For 19 platinum-doped crystals, the substitution energy and distance to the site's neighbours given below were obtained from PBEsol calculations performed in the unnamed plane-wave code.

```json
[
  {"crystal": "MgSe", "crystal structure": "zinc blende", "defect": "Pt-doped, cell of 54 atoms", "substitution energy (eV)": 4.3, "mean distance to neighbours (Å)": 2.51},
  {"crystal": "GeO2", "crystal structure": "P4_2/mnm", "defect": "Pt-doped, cell of 24 atoms", "substitution energy (eV)": 3.6, "mean distance to neighbours (Å)": 1.97},
  {"crystal": "Cu2ZnSnS4", "crystal structure": "I-4", "defect": "Pt-doped, cell of 32 atoms", "substitution energy (eV)": 2.0, "mean distance to neighbours (Å)": 2.34},
  {"crystal": "Cu2ZnSnSe4", "crystal structure": "I-4", "defect": "Pt-doped, cell of 40 atoms", "substitution energy (eV)": 1.6, "mean distance to neighbours (Å)": 2.43},
  {"crystal": "TiSi", "crystal structure": "Pnma", "defect": "Pt-doped, cell of 32 atoms", "substitution energy (eV)": 0.6, "mean distance to neighbours (Å)": 2.60},
  {"crystal": "NiCuS2", "crystal structure": "P3m1", "defect": "Pt-doped, cell of 36 atoms", "substitution energy (eV)": 0.5, "mean distance to neighbours (Å)": 2.33},
  {"crystal": "Rh3Si2", "crystal structure": "P-3m1", "defect": "Pt-doped, cell of 30 atoms", "substitution energy (eV)": 0.2, "mean distance to neighbours (Å)": 2.67},
  {"crystal": "InPd3", "crystal structure": "I4/mmm", "defect": "Pt-doped, cell of 32 atoms", "substitution energy (eV)": 0.2, "mean distance to neighbours (Å)": 2.81},
  {"crystal": "NiSi", "crystal structure": "Pmmn", "defect": "Pt-doped, cell of 32 atoms", "substitution energy (eV)": 0.0, "mean distance to neighbours (Å)": 2.55},
  {"crystal": "HfTiIr2Si4", "crystal structure": "Pm", "defect": "Pt-doped, cell of 32 atoms", "substitution energy (eV)": -0.1, "mean distance to neighbours (Å)": 2.67},
  {"crystal": "NiPdSiGe", "crystal structure": "Pmc2_1", "defect": "Pt-doped, cell of 32 atoms", "substitution energy (eV)": -0.2, "mean distance to neighbours (Å)": 2.49},
  {"crystal": "CuAu", "crystal structure": "P4/mmm", "defect": "Pt-doped, cell of 32 atoms", "substitution energy (eV)": -0.3, "mean distance to neighbours (Å)": 2.70},
  {"crystal": "IrSn2", "crystal structure": "fluorite", "defect": "Pt-doped, cell of 24 atoms", "substitution energy (eV)": -0.7, "mean distance to neighbours (Å)": 2.79},
  {"crystal": "Ti2Pd", "crystal structure": "I4/mmm", "defect": "Pt-doped, cell of 27 atoms", "substitution energy (eV)": -0.8, "mean distance to neighbours (Å)": 2.71},
  {"crystal": "V3Co", "crystal structure": "Pm-3n", "defect": "Pt-doped, cell of 32 atoms", "substitution energy (eV)": -0.8, "mean distance to neighbours (Å)": 2.63},
  {"crystal": "Al4NiRu3", "crystal structure": "Im-3m", "defect": "Pt-doped, cell of 32 atoms", "substitution energy (eV)": -1.0, "mean distance to neighbours (Å)": 2.61},
  {"crystal": "ThNi2", "crystal structure": "cubic Laves", "defect": "Pt-doped, cell of 24 atoms", "substitution energy (eV)": -1.1, "mean distance to neighbours (Å)": 2.61},
  {"crystal": "Ta3Au", "crystal structure": "Pm-3n", "defect": "Pt-doped, cell of 32 atoms", "substitution energy (eV)": -1.4, "mean distance to neighbours (Å)": 2.87},
  {"crystal": "Ti", "crystal structure": "hcp", "defect": "Pt-doped, cell of 36 atoms", "substitution energy (eV)": -1.7, "mean distance to neighbours (Å)": 2.85}
]
```

Crystals with a higher substitution energy tend to have a smaller distance to the site's neighbours. Comparing Pt-doped InPd3 with Pt-doped Al4NiRu3 gives a counterexample. The substitution energy of Pt-doped InPd3 (0.2 eV) exceeds that of Pt-doped Al4NiRu3 (−1.0 eV), while the distance to the site's neighbours of Pt-doped InPd3 (2.81 Å) is larger than that of Pt-doped Al4NiRu3 (2.61 Å). Pt-doped CuAu and Pt-doped ThNi2 do not follow the tendency either. The substitution energy of Pt-doped CuAu (−0.3 eV) is higher than that of Pt-doped ThNi2 (−1.1 eV), and the distance to the site's neighbours of Pt-doped CuAu (2.70 Å) is nevertheless larger than that of Pt-doped ThNi2 (2.61 Å). The substitution energy of Pt-doped MgSe, 4.3 eV, is the highest substitution energy in the set. At the other end lies Pt-doped Ti, with −1.7 eV.

All defects are taken as neutral. Their energies are given for atoms exchanged with the pure elements.